Calculated volume per atom, lattice parameter b, density and band gap of crystals of space group P2_1/c that contain oxygen

Each row of the table is one of 7 crystals of space group P2_1/c that contain oxygen. The columns give volume per atom, lattice parameter b, density and band gap, calculated with LDA and the program SIESTA 5.4.2.

```
crystal    volume per atom (Å³)  b (Å)  density (g/cm³)  band gap (eV)
HfO2                       11.0   5.13            10.58           3.91
ZnCdSe2O6                  11.7   5.95             6.14           3.23
Sn3O4                      15.8   4.85             6.33           1.80
HfTaO4                     11.7   4.75             9.99           0.00
HfNbO4                     11.8   4.76             7.87           0.00
TaMoO4                     10.3   4.96             9.20           0.00
WO2                         9.7   4.47            12.32           0.00
```

For ZnCdSe2O6 the lattice parameter b is 5.95 Å, the largest value in the table. For WO2 it is 4.47 Å, the smallest value. There is a general trend between the band gap and the lattice parameter b. It is not strict, but a larger band gap mostly means a larger lattice parameter b. HfO2 and ZnCdSe2O6 run against this tendency. Although HfO2 has the larger band gap (3.91 eV, compared with 3.23 eV for ZnCdSe2O6), its lattice parameter b of 5.13 Å is smaller than the 5.95 Å of ZnCdSe2O6.